# Summary of density and Young's modulus across crystals that contain caesium

I've put the density and Young's modulus of 8 crystals that contain caesium into the table below. The figures come from PET-MAD-S 1.6 calculations run in UPET.

| crystal | structure | density (g/cm³) | Young's modulus (GPa) |
|---|---|---|---|
| Cs2Pt3S4 | Fmmm | 6.556 | 29 |
| Cs3RbF4 | Im-3m | 5.041 | 28 |
| Cs3RbF4 | Cmmm | 4.473 | 32 |
| CsI | CsCl type | 4.432 | 20 |
| Cs5RbI6 | P2/m | 4.377 | 20 |
| CsRbPdCl6 | F-43m | 3.402 | 18 |
| CsKSnCl6 | F-43m | 3.106 | 18 |
| CsNaGeCl6 | F-43m | 2.717 | 24 |

Cs2Pt3S4 has the highest density in the table, at 6.556 g/cm³, and CsNaGeCl6 the lowest, at 2.717 g/cm³. If you compare two crystals, the one with the higher Young's modulus usually has the higher density as well. CsNaGeCl6 goes against this: its Young's modulus is higher than that of CsRbPdCl6 (24 GPa against 18 GPa), yet its density is lower (2.717 g/cm³ against 3.402 g/cm³). If you take the 3 crystals that contain chlorine, their mean density comes to 3.075 g/cm³, against 4.976 g/cm³ for the remainder.